# Calculated surface energy and minimum direct gap for films with (010) faces

This log entry collects the surface energy and minimum direct gap of 17 films with (010) faces, calculated at the HSE06 level in the unnamed code.

```
crystal           crystal structure    film  surface energy (J/m²)  minimum direct gap (eV)
MgSn2Pb2Se5(010)               Imm2  12.0 Å                   0.08                     1.36
Ag2SnTe2Se(010)              Cmc2_1  20.1 Å                   0.10                     0.87
Ag2SiTe3(010)                Cmc2_1  11.4 Å                   0.18                     1.60
Ag2SiSe3(010)                Cmc2_1  10.8 Å                   0.20                     2.22
Zn4CdTeSe4(010)                Imm2   4.1 Å                   0.25                     2.38
Cd4HgTe4Se(010)                Imm2  11.4 Å                   0.26                     1.52
SrAgBiSe3(010)               P2_1/m   8.4 Å                   0.40                     2.07
Mg2CdSe3(010)                    Cc  19.0 Å                   0.41                     2.99
Ba2ZnAsN(010)                P2_1/m   8.3 Å                   0.72                     1.35
Mg6Se5S(010)                   C2/m  17.2 Å                   0.74                     2.05
Li2O(010)                      Pnma   4.6 Å                   0.81                     3.70
SrZnO2(010)                    Pnma   6.6 Å                   0.89                     3.14
SrW2O6(010)                    C2/m  17.6 Å                   0.89                     2.69
HfO2(010)                      Pnma   4.9 Å                   0.91                     6.36
SrCa4O5(010)                   C2/m   3.4 Å                   1.16                     3.35
TaGaO4(010)                    P2/c  16.7 Å                   1.38                     4.96
Ga2O3(010)                     Pbcn  10.0 Å                   1.59                     2.71
```

Sorting by surface energy roughly sorts by minimum direct gap as well, with a higher surface energy usually meaning a larger minimum direct gap. Not every pair follows the tendency. The surface energy of Ba2ZnAsN(010) is higher than that of Ag2SiSe3(010) (0.72 J/m² versus 0.20 J/m²), while its minimum direct gap of 1.35 eV is smaller than the 2.22 eV of Ag2SiSe3(010).